The table below lists band gap and electron affinity for 9 films with (100) faces. All values are calculated, using r2SCAN in VASP. Before these runs, the structures were relaxed with a different method, PBE.

| crystal | crystal structure | film | band gap (eV) | electron affinity (eV) |
|---|---|---|---|---|
| CsClO3(100) | Pmn2_1 | 13.1 Å | 5.8 | 0.8 |
| Al2O3(100) | C2/m | 5.8 Å | 4.9 | 2.4 |
| ZrO2(100) | Pca2_1 | 10.6 Å | 4.2 | 3.2 |
| Cs2SnCl6(100) | Fm-3m | 7.6 Å | 3.3 | 4.2 |
| SiSn(100) | Pmm2 | 6.4 Å, H-capped | 1.6 | 3.3 |
| YCrO3(100) | Pnma | 11.2 Å | 1.3 | 3.4 |
| Al2SeS(100) | Pmn2_1 | 9.4 Å | 1.3 | 4.1 |
| Bi2Se3(100) | Pnma | 5.8 Å | 1.3 | 4.4 |
| AgInTe2(100) | P-42_1m | 3.7 Å | 0.8 | 4.5 |

Of all these crystals, AgInTe2(100) has the largest electron affinity and CsClO3(100) the smallest. The values are 4.5 eV and 0.8 eV. Crystals with a larger band gap mostly have a smaller electron affinity. It's a tendency, not a rule. Cs2SnCl6(100) and YCrO3(100) go against this. Cs2SnCl6(100) has the larger band gap of the two (3.3 eV against 1.3 eV), but its electron affinity is larger: 4.2 eV against 3.4 eV. Of these crystals, 4 contain oxygen. Their mean electron affinity is 2.5 eV, against 4.1 eV for the rest.